# Table of Fermi velocity, volume per atom and maximum zone-centre phonon frequency without LO shift for crystals of two elements

This table gives the Fermi velocity, volume per atom and maximum zone-centre phonon frequency without LO shift of 11 crystals of two elements. The values come from PW91 calculations run in VASP.

| crystal | structure | mean Fermi velocity (×10⁵ m/s) | volume per atom (Å³) | max. phonon at Γ, no LO shift (cm⁻¹) |
|---|---|---|---|---|
| MoGe2 | I4/mmm | 3.81 | 15.53 | 255.70 |
| CrSi2 | fluorite | 4.00 | 15.18 | 306.92 |
| LaB2 | I4/mmm | 5.22 | 18.98 | 1092.61 |
| CeMg | CsCl type | 0.81 | 27.80 | 215.02 |
| NbRu | P4/mmm | 4.44 | 16.14 | 146.81 |
| Li3Cd | Fm-3m | 7.62 | 18.38 | 339.50 |
| AgMo | WC type | 5.81 | 16.64 | 186.72 |
| MgAg | CsCl type | 12.81 | 18.50 | 193.24 |
| TaRu | P4/mmm | 4.79 | 16.06 | 144.07 |
| TiN | rock salt | 6.95 | 9.59 | 505.08 |
| TiNi | CsCl type | 3.28 | 13.62 | 197.87 |

CeMg has the largest volume per atom, with 27.80 Å³. TiN has the smallest, with 9.59 Å³. In this table, the volume per atom does not follow the Fermi velocity in any clear way.